This table covers 8 films with (11-20) faces. For each of them it gives the band gap and ionisation energy. The values come from PBE+D3(BJ) calculations run in VASP 6.6.1. The calculations used structures relaxed earlier with PBEsol.

| crystal | crystal structure | film | band gap (eV) | ionisation energy (eV) |
|---|---|---|---|---|
| CaGe2(11-20) | P6_3mc | 8.0 Å | 0.393 | 4.15 |
| Ga2SbAs(11-20) | R3m | 8.3 Å | 0.765 | 4.69 |
| NaBiS2(11-20) | R-3m | 12.0 Å | 1.659 | 4.77 |
| CdTe(11-20) | wurtzite | 9.2 Å | 1.726 | 5.37 |
| MgZnO2(11-20) | P3m1 | 9.8 Å | 2.114 | 5.68 |
| Zn3BeSeS3(11-20) | P3m1 | 9.4 Å | 2.566 | 5.77 |
| Zn3Hg2SeS4(11-20) | R3m | 7.9 Å | 1.645 | 5.91 |
| CdZnS2(11-20) | P3m1 | 7.9 Å | 2.228 | 6.11 |

In most pairs of crystals, the one with the higher ionisation energy also has the larger band gap. Compare Zn3Hg2SeS4(11-20) with CdTe(11-20). Zn3Hg2SeS4(11-20) has the higher ionisation energy of the two, 5.91 eV against 5.37 eV. Its band gap is still smaller, 1.645 eV against 1.726 eV. This pair is an exception. Split the table into the 4 crystals that contain zinc and the others. The mean band gap is 2.138 eV in the first group. It is 1.136 eV in the second.